This table collects the distance to the site's neighbours and change in volume per atom of 8 indium-doped crystals. The values come from PBE calculations carried out in VASP.

| crystal | crystal structure | defect | mean distance to neighbours (Å) | change in volume (%) |
|---|---|---|---|---|
| Pd | fcc | In-doped, cell of 27 atoms | 2.8039 | 1.079 |
| SiSn3O8 | Cmmm | In-doped, cell of 24 atoms | 2.1486 | 1.462 |
| Mg2ZnCdO4 | R3m | In-doped, cell of 32 atoms | 2.3039 | 0.934 |
| GaN | zinc blende | In-doped, cell of 32 atoms | 2.1358 | 2.047 |
| Mg5Ge | R32 | In-doped, cell of 24 atoms | 3.1702 | 0.878 |
| Si2GeO6 | C2 | In-doped, cell of 36 atoms | 2.0291 | 3.760 |
| Sb | R-3m | In-doped, cell of 32 atoms | 2.9746 | −0.862 |
| WSi2 | P6_222 | In-doped, cell of 27 atoms | 2.7311 | 2.620 |

The distance to the site's neighbours and the change in volume per atom broadly move in opposite directions across the table. Compare In-doped WSi2 and In-doped SiSn3O8. The distance to the site's neighbours is larger for In-doped WSi2 (2.7311 Å) than for In-doped SiSn3O8 (2.1486 Å), while the change in volume per atom is larger for In-doped WSi2 (2.620 %) than for In-doped SiSn3O8 (1.462 %). In-doped Mg5Ge shows the largest distance to the site's neighbours of the set, 3.1702 Å, and In-doped Si2GeO6 the smallest, 2.0291 Å. Dividing the table by whether the crystals contain oxygen gives 3 crystals with a mean distance to the site's neighbours of 2.1605 Å and a remainder with a mean of 2.7631 Å.